We calculated maximum atomic spin moments for 9 crystals of four elements. The method was LDA. The program was SIESTA 5.4.2. The results are listed below. The structures used here come from an earlier relaxation with PBE. Mean atomic masses were not calculated by the method. They are taken from the formula.

| crystal | mean atomic mass (u) | max. spin moment of an atom (μB) |
|---|---|---|
| CaLiTiH6 (F-43m) | 11 | 0.7 |
| Sc3FeBC3 (Cm) | 30 | 1.0 |
| TiNbV2O8 (Pmmm) | 31 | 1.2 |
| Sr2RuSnO6 (C2/m) | 49 | 1.3 |
| Ca2TiCrO6 (P4/mmm) | 28 | 1.6 |
| K2InCoF6 (Fm-3m) | 37 | 2.4 |
| Mn2Ni6Pd3Pt (Pmm2) | 81 | 3.6 |
| Y2MnCrO6 (P-6m2) | 38 | 3.6 |
| BaZrFe2O6 (R3) | 44 | 3.6 |

Where the maximum atomic spin moment is larger, the mean atomic mass is usually higher too. Compare Ca2TiCrO6 with TiNbV2O8. The maximum atomic spin moment of Ca2TiCrO6, 1.6 μB, is larger than the 1.2 μB of TiNbV2O8. The mean atomic mass of Ca2TiCrO6, 28 u, is lower than the 31 u of TiNbV2O8. This goes against the tendency. The 3 crystals that contain titanium have a mean maximum atomic spin moment of 1.2 μB. The others have a mean of 2.6 μB.